For 9 point defects in crystals that contain silicon, outward shift of the neighbours and maximum shift of a host atom were calculated with PBEsol using the unnamed plane-wave code. The results are listed below.

```
crystal  crystal structure                                                       defect  mean outward shift of neighbours (Å)  max. shift of a host atom (Å)
SiC                    R3m                   Si vacancy (site 2 of 5), cell of 69 atoms                                 0.159                           0.16
Tl2SiF6              Fm-3m                                 Tl vacancy, cell of 35 atoms                                 0.262                           0.31
ZrTiSi4               Amm2                   Si vacancy (site 1 of 4), cell of 29 atoms                                -0.059                           0.29
Si2GeN4             P2_1/m                          Si-on-Ge antisite, cell of 42 atoms                                -0.081                           0.09
SiGe5N8                 Cc                    N vacancy (site 5 of 8), cell of 27 atoms                                -0.080                           0.25
Si7Sn3                 R3m                   Si vacancy (site 1 of 7), cell of 29 atoms                                -0.562                           2.03
Al7Si               P4/mmm                          Al-on-Si antisite, cell of 32 atoms                                 0.017                           0.03
CoNiSi4               C2/m  Ni-on-Si antisite (next to 1 Co and 3 Ni), cell of 36 atoms                                 0.098                           0.11
SiGe                  C2/c                          Ge-on-Si antisite, cell of 32 atoms                                 0.048                           0.06
```

Across these crystals, outward shift of the neighbours and maximum shift of a host atom vary without a clear connection.